Table of transverse speed of sound and elastic constant C33 for crystals that contain titanium

This table holds calculated transverse speed of sound and elastic constant C33 for 12 crystals that contain titanium. The method was MACE-MPA-0, run in MACE 0.3.16. The mean atomic mass is not a calculated result. It follows from the formula.

| crystal | structure | transverse speed of sound (km/s) | mean atomic mass (u) | C33 (GPa) |
|---|---|---|---|---|
| TiTa2VC2 | P3m1 | 2.720 | 80.79 | 393 |
| TiCo3Ru3Mo | P4mm | 3.178 | 77.98 | 313 |
| TiTaMoC3 | P3m1 | 4.511 | 60.13 | 555 |
| HfTiN2O | I4mm | 2.613 | 54.07 | 203 |
| HfTi2CN2 | P3m1 | 4.603 | 52.37 | 481 |
| TiMnAsP | P3m1 | 3.119 | 52.18 | 133 |
| TiNb4C2N3 | P-6m2 | 3.946 | 48.55 | 630 |
| Ti3Cd2O8 | R-3m | 3.133 | 38.19 | 176 |
| Ti2N | rutile | 4.805 | 36.58 | 437 |
| TiRuO4 | I4_1md | 3.723 | 35.49 | 323 |
| TiVSiC | R3m | 3.918 | 34.73 | 264 |
| Ti4AlN5 | R-3m | 5.401 | 28.85 | 472 |

In most pairs of crystals, the one with the higher elastic constant C33 also has the higher transverse speed of sound. TiTa2VC2 and TiVSiC break the tendency. With 393 GPa, the elastic constant C33 of TiTa2VC2 is higher than the 264 GPa of TiVSiC. Its transverse speed of sound, 2.720 km/s, is lower than the 3.918 km/s of TiVSiC. The elastic constant C33 ranges from 133 GPa for TiMnAsP to 630 GPa for TiNb4C2N3.